The table below lists the minimum optical phonon frequency, maximum zone-centre phonon frequency without LO shift and formation energy of 12 crystals of space group R3m, calculated with PET-OMat-S in UPET. The mean atomic mass in the table is not a calculated result but follows directly from the chemical formula.

```json
[
  {"crystal": "InB6Sb7", "mean atomic mass (u)": 74, "min. optical phonon at Γ (cm⁻¹)": 22.5, "max. phonon at Γ, no LO shift (cm⁻¹)": 606, "formation energy (eV/atom)": 0.3855},
  {"crystal": "ZnCdIN", "mean atomic mass (u)": 80, "min. optical phonon at Γ (cm⁻¹)": 14.1, "max. phonon at Γ, no LO shift (cm⁻¹)": 264, "formation energy (eV/atom)": 0.1870},
  {"crystal": "Si4Sn", "mean atomic mass (u)": 46, "min. optical phonon at Γ (cm⁻¹)": 46.6, "max. phonon at Γ, no LO shift (cm⁻¹)": 474, "formation energy (eV/atom)": 0.1257},
  {"crystal": "Si6GeSn", "mean atomic mass (u)": 45, "min. optical phonon at Γ (cm⁻¹)": 86.7, "max. phonon at Γ, no LO shift (cm⁻¹)": 469, "formation energy (eV/atom)": 0.0776},
  {"crystal": "NbInCS", "mean atomic mass (u)": 63, "min. optical phonon at Γ (cm⁻¹)": 55.3, "max. phonon at Γ, no LO shift (cm⁻¹)": 447, "formation energy (eV/atom)": -0.1198},
  {"crystal": "In2SbAs", "mean atomic mass (u)": 107, "min. optical phonon at Γ (cm⁻¹)": 33.1, "max. phonon at Γ, no LO shift (cm⁻¹)": 191, "formation energy (eV/atom)": -0.1540},
  {"crystal": "CdPb4Te4S", "mean atomic mass (u)": 148, "min. optical phonon at Γ (cm⁻¹)": 19.9, "max. phonon at Γ, no LO shift (cm⁻¹)": 181, "formation energy (eV/atom)": -0.4029},
  {"crystal": "Cd2Pb3Se2S3", "mean atomic mass (u)": 110, "min. optical phonon at Γ (cm⁻¹)": -44.2, "max. phonon at Γ, no LO shift (cm⁻¹)": 225, "formation energy (eV/atom)": -0.5124},
  {"crystal": "Ti2AlPd2P", "mean atomic mass (u)": 61, "min. optical phonon at Γ (cm⁻¹)": 94.5, "max. phonon at Γ, no LO shift (cm⁻¹)": 321, "formation energy (eV/atom)": -0.5977},
  {"crystal": "ZnCdSeS", "mean atomic mass (u)": 72, "min. optical phonon at Γ (cm⁻¹)": 48.2, "max. phonon at Γ, no LO shift (cm⁻¹)": 261, "formation energy (eV/atom)": -0.6413},
  {"crystal": "Ti2AlNi2P", "mean atomic mass (u)": 45, "min. optical phonon at Γ (cm⁻¹)": 144.3, "max. phonon at Γ, no LO shift (cm⁻¹)": 348, "formation energy (eV/atom)": -0.6679},
  {"crystal": "ScAlGa2N4", "mean atomic mass (u)": 33, "min. optical phonon at Γ (cm⁻¹)": 111.2, "max. phonon at Γ, no LO shift (cm⁻¹)": 687, "formation energy (eV/atom)": -0.7842}
]
```

There is a broad tendency for a higher mean atomic mass to go with a lower maximum zone-centre phonon frequency without LO shift. The tendency does not hold for InB6Sb7 and Ti2AlNi2P. The mean atomic mass is 74 u for InB6Sb7 and 45 u for Ti2AlNi2P, while the maximum zone-centre phonon frequency without LO shift is 606 cm⁻¹ and 348 cm⁻¹ respectively, so the maximum zone-centre phonon frequency without LO shift of InB6Sb7 is higher. ScAlGa2N4 tops the table for maximum zone-centre phonon frequency without LO shift with 687 cm⁻¹, while CdPb4Te4S comes last with 181 cm⁻¹. By convention, imaginary phonon frequencies are reported here with a minus sign. Their presence shows that the structure, as it stands, is not stable.